## Substitution energy and density of states near the Fermi level of germanium-doped crystals

The substitution energy and density of states near the Fermi level shown here for 9 germanium-doped crystals were obtained by calculation, with PBEsol as the method and VASP 6.6.1 as the program.

```
crystal,crystal structure,defect,substitution energy (eV),DOS within 0.4 eV of the Fermi level (states/eV per atom)
InBP2,R3m,"Ge-doped, cell of 28 atoms",-0.2,0.164
TiAl3,I4/mmm,"Ge-doped, cell of 36 atoms",-0.2,0.412
TiAl6Mo,P4/mmm,"Ge-doped, cell of 32 atoms",0.0,0.403
AlRu,P4/mmm,"Ge-doped, −2.4% biaxial strain in the (001) plane, cell of 32 atoms",0.3,0.673
Al3InAs4,I4/mmm,"Ge-doped, cell of 32 atoms",0.6,0.401
NiPdSi,P-62m,"Ge-doped, cell of 27 atoms",0.9,0.279
CoNi3Si2,Pmc2_1,"Ge-doped, cell of 24 atoms",0.9,0.532
Fe2Si,I4/mmm,"Ge-doped, cell of 27 atoms",1.2,0.875
MgSnAs2,R3m,"Ge-doped, cell of 28 atoms",1.7,0.232
```

The density of states near the Fermi level spans from 0.164 states/eV per atom for Ge-doped InBP2 up to 0.875 states/eV per atom for Ge-doped Fe2Si. Between the substitution energy and the density of states near the Fermi level there is no clear relation in this table.